# Crystals of two elements: minimum direct gaps

I ran HSE06 calculations in the unnamed plane-wave code on 14 crystals of two elements to get their minimum direct gaps. The table gives the results. The geometries come from an earlier relaxation with PBE. Mean atomic masses follow from the formulas and are given here only for comparison.

| crystal | minimum direct gap (eV) | mean atomic mass (u) |
|---|---|---|
| GaSb (zinc blende) | 0.5 | 96 |
| InN (wurtzite) | 0.6 | 64 |
| CoSb3 (Im-3) | 0.7 | 106 |
| GaAs (wurtzite) | 1.0 | 72 |
| Zn3P2 (P4_2/nmc) | 1.2 | 52 |
| Nb2S5 (C2) | 1.4 | 49 |
| FeS2 (Pa-3) | 1.9 | 40 |
| Si5Ge (P3m1) | 2.0 | 36 |
| SnO2 (rutile) | 2.4 | 50 |
| AgI (zinc blende) | 2.5 | 117 |
| Ge3N4 (Fd-3m) | 3.2 | 39 |
| TiO2 (P4_2/mnm) | 3.3 | 27 |
| TiO2 (rutile) | 3.3 | 27 |
| Al2O3 (Pbcn) | 7.1 | 20 |

The largest minimum direct gap here belongs to Al2O3, at 7.1 eV. At the other end is GaSb, with 0.5 eV. Where the minimum direct gap is larger, the mean atomic mass tends to be lower, with some exceptions. AgI does not fit this: its minimum direct gap is larger than that of Zn3P2 (2.5 eV against 1.2 eV), yet its mean atomic mass is higher (117 u against 52 u). I get a mean minimum direct gap of 4.0 eV for the 4 crystals that contain oxygen and 1.5 eV for the remaining ones.